### Films with (010) faces: mean nearest-neighbour distance and surface energy

Calculations with PET-OMat-S, performed in UPET 0.3.1, provide the mean nearest-neighbour distance and surface energy of the 9 films with (010) faces tabulated below.

| crystal | crystal structure | film | mean nearest-neighbour distance (Å) | surface energy (J/m²) |
|---|---|---|---|---|
| TaNbP2(010) | Pc | 4.7 Å | 2.51 | 2.00 |
| Ni2SiGe(010) | Pmc2_1 | 5.6 Å | 2.28 | 1.79 |
| Ta2WMo2(010) | Cm | 9.1 Å | 2.68 | 2.74 |
| Fe2Co(010) | Fmmm | 6.0 Å | 2.42 | 2.40 |
| NiGe(010) | Pnma | 5.2 Å | 2.34 | 1.33 |
| CoNiSi2(010) | Pmc2_1 | 5.8 Å | 2.23 | 2.89 |
| FeCo(010) | Cmmm | 16.0 Å | 2.43 | 2.30 |
| ZrTiS4(010) | P2_1/m | 3.7 Å | 2.32 | 0.20 |
| PdSi(010) | Pnma | 3.5 Å | 2.36 | 1.16 |

No clear relation between mean nearest-neighbour distance and surface energy can be seen in this table. The largest mean nearest-neighbour distance in the table belongs to Ta2WMo2(010) (2.68 Å), whereas the smallest mean nearest-neighbour distance is found for CoNiSi2(010) (2.23 Å).